The table lists the mean nearest-neighbour distance, electron affinity, ionisation energy and surface energy of 10 films that contain palladium. All values were calculated with PBE in GPAW.

| crystal | crystal structure | film | mean nearest-neighbour distance (Å) | electron affinity (eV) | ionisation energy (eV) | surface energy (J/m²) |
|---|---|---|---|---|---|---|
| Cs2PdC2(11-20) | P-3m1 | 11.5 Å | 2.167 | 1.17 | 2.186 | 0.2 |
| Rb2PdC2(11-20) | P-3m1 | 10.9 Å | 2.104 | 1.34 | 2.341 | 0.3 |
| K2PdAs2(100) | Cmcm | 13.2 Å | 2.802 | 2.31 | 2.557 | 0.3 |
| ScTaPd2Sn2(11-20) | R3m | 4.5 Å | 2.629 | 3.92 | 4.144 | 1.4 |
| PdRuGe2(100) | P2_1 | 4.9 Å | 2.500 | 4.50 | 4.625 | 0.9 |
| CdPdO2(110) | Pmna | 7.0 Å | 2.045 | 4.80 | 5.217 | 0.9 |
| PdSeS(100) | Pca2_1 | 8.8 Å | 2.285 | 4.58 | 5.249 | 0.4 |
| Cs2PdI6(100) | I4/mmm | 4.6 Å | 2.996 | 4.78 | 5.709 | 0.1 |
| K2PdCl6(111) | Fm-3m | 17.2 Å | 2.586 | 5.60 | 6.851 | 0.1 |
| PdPtF8(100) | C2 | 6.7 Å | 1.908 | 8.50 | 8.588 | 0.4 |

Of the crystals listed, PdPtF8(100) has the largest electron affinity, at 8.50 eV. The smallest electron affinity belongs to Cs2PdC2(11-20), at 1.17 eV. Crystals with a higher ionisation energy tend to have a larger electron affinity. One exception concerns PdSeS(100) and CdPdO2(110). Of the two, PdSeS(100) has the higher ionisation energy, at 5.249 eV compared with 5.217 eV. Its electron affinity of 4.58 eV is nevertheless smaller than the 4.80 eV found for CdPdO2(110).